Log entry, films with (11-20) faces: surface energy and band gap

We ran LDA calculations in VASP on 8 films with (11-20) faces and collected their surface energy and band gap in the table below.

```json
[
  {"crystal": "AlIr(11-20)", "crystal structure": "R-3m", "film": "4.2 Å", "surface energy (J/m²)": 2.56, "band gap (eV)": 0.00},
  {"crystal": "NiCu3(11-20)", "crystal structure": "R-3m", "film": "4.9 Å", "surface energy (J/m²)": 2.36, "band gap (eV)": 0.00},
  {"crystal": "Li2NbBiO6(11-20)", "crystal structure": "R-3", "film": "10.3 Å", "surface energy (J/m²)": 1.25, "band gap (eV)": 1.06},
  {"crystal": "SiGe2C(11-20)", "crystal structure": "R3m", "film": "5.3 Å", "surface energy (J/m²)": 0.90, "band gap (eV)": 0.00},
  {"crystal": "VTl2CS(11-20)", "crystal structure": "P-6m2", "film": "3.4 Å", "surface energy (J/m²)": 0.82, "band gap (eV)": 0.18},
  {"crystal": "MgZn4S5(11-20)", "crystal structure": "R3m", "film": "3.8 Å", "surface energy (J/m²)": 0.53, "band gap (eV)": 2.73},
  {"crystal": "Cd5Te4S(11-20)", "crystal structure": "R3m", "film": "4.5 Å", "surface energy (J/m²)": 0.30, "band gap (eV)": 1.94},
  {"crystal": "K2BrCl(11-20)", "crystal structure": "R-3m", "film": "4.4 Å", "surface energy (J/m²)": 0.29, "band gap (eV)": 4.28}
]
```

No crystal in the table has a surface energy above that of AlIr(11-20) (2.56 J/m²) or below that of K2BrCl(11-20) (0.29 J/m²). Where the surface energy is higher, the band gap is usually smaller.

Take Li2NbBiO6(11-20) (surface energy 1.25 J/m², band gap 1.06 eV) and SiGe2C(11-20) (surface energy 0.90 J/m², band gap 0.00 eV). The first has the higher surface energy, but its band gap is larger, which goes against the trend. If we take only the 3 crystals that contain sulfur, the surface energy averages 0.55 J/m². Over the remaining crystals it averages 1.47 J/m².